Results for films with (010) faces that contain tellurium: minimum direct gap and ionisation energy

For 8 films with (010) faces that contain tellurium, the minimum direct gap and ionisation energy were calculated with HSE06@PBE using GPAW, and the results are gathered in the following table. The crystal structures used in these calculations had previously been relaxed with r2SCAN.

| crystal | crystal structure | film | minimum direct gap (eV) | ionisation energy (eV) |
|---|---|---|---|---|
| MgCd2Te2Se(010) | Cm | 6.7 Å | 2.57 | 6.04 |
| TlAgTe(010) | Pnma | 7.3 Å | 1.32 | 5.07 |
| Cd2TeSe(010) | Pmn2_1 | 8.9 Å | 2.00 | 5.93 |
| Cd2HgTe2S(010) | Imm2 | 4.5 Å | 1.87 | 5.76 |
| ZnCdHgTe3(010) | Imm2 | 6.7 Å | 1.87 | 5.48 |
| Mg3ZnCd2Te6(010) | Cm | 20.4 Å | 2.35 | 5.91 |
| Cd4TeSeS2(010) | Cm | 4.3 Å | 3.07 | 6.46 |
| ZnCdTe2(010) | Cm | 6.6 Å | 2.34 | 5.70 |

The ionisation energy and the minimum direct gap broadly move together in this set, so that crystals with a higher ionisation energy mostly show a larger minimum direct gap as well. Cd2TeSe(010) runs against this tendency: its ionisation energy of 5.93 eV is higher than that of Mg3ZnCd2Te6(010) (5.91 eV), yet its minimum direct gap, 2.00 eV, is smaller than the 2.35 eV found for Mg3ZnCd2Te6(010).

The 3 crystals that contain selenium have a mean ionisation energy of 6.14 eV, while the remaining ones have a mean of 5.58 eV. Of all the crystals listed, Cd4TeSeS2(010) shows the highest ionisation energy (6.46 eV), while the lowest ionisation energy belongs to TlAgTe(010) (5.07 eV).